## Results for films with (001) faces that contain oxygen: ionisation energy, surface energy and band gap

For 15 films with (001) faces that contain oxygen, the ionisation energy, surface energy and band gap come from calculations with LDA in GPAW 26.7.0. The table collects them.

| crystal | crystal structure | film | ionisation energy (eV) | surface energy (J/m²) | band gap (eV) |
|---|---|---|---|---|---|
| HfO2(001) | rutile | 8.0 Å | 5.48 | 2.407 | 3.166 |
| SiO2(001) | P4_12_12 | 6.9 Å | 8.14 | 2.239 | 3.591 |
| MgSiO3(001) | Pnma | 9.5 Å | 6.99 | 1.762 | 3.596 |
| ScTaO4(001) | P2/c | 10.1 Å | 7.01 | 1.663 | 3.234 |
| ZrHfO4(001) | P2_1/c | 10.7 Å | 6.85 | 1.659 | 3.506 |
| TiO2(001) | I4_1/amd | 9.5 Å | 6.50 | 1.372 | 1.448 |
| Al2O3(001) | C2/m | 5.4 Å | 6.89 | 1.346 | 3.207 |
| Hf3TiO8(001) | Immm | 10.0 Å | 7.14 | 1.298 | 1.534 |
| HfWO4(001) | P2_1/c | 5.1 Å | 4.77 | 1.225 | 0.935 |
| MgO(001) | rock salt | 10.4 Å | 5.52 | 1.156 | 3.783 |
| Ta2O5(001) | C2/m | 10.3 Å | 6.57 | 1.134 | 1.980 |
| CaO(001) | rock salt | 14.2 Å | 4.39 | 0.852 | 3.127 |
| BaCO3(001) | Pnma | 8.9 Å | 4.37 | 0.648 | 3.619 |
| Ba2SnO4(001) | I4/mmm | 19.8 Å | 4.09 | 0.631 | 2.724 |
| Na4Br2O(001) | I4/mmm | 14.5 Å | 4.50 | 0.218 | 2.161 |

Of all crystals in the table, HfO2(001) has the highest surface energy and Na4Br2O(001) the lowest. As a tendency, the ionisation energy is higher in crystals whose surface energy is higher. An exception to the trend: HfO2(001) has a higher surface energy than Hf3TiO8(001) (2.407 J/m² against 1.298 J/m²), but a lower ionisation energy (5.48 eV against 7.14 eV).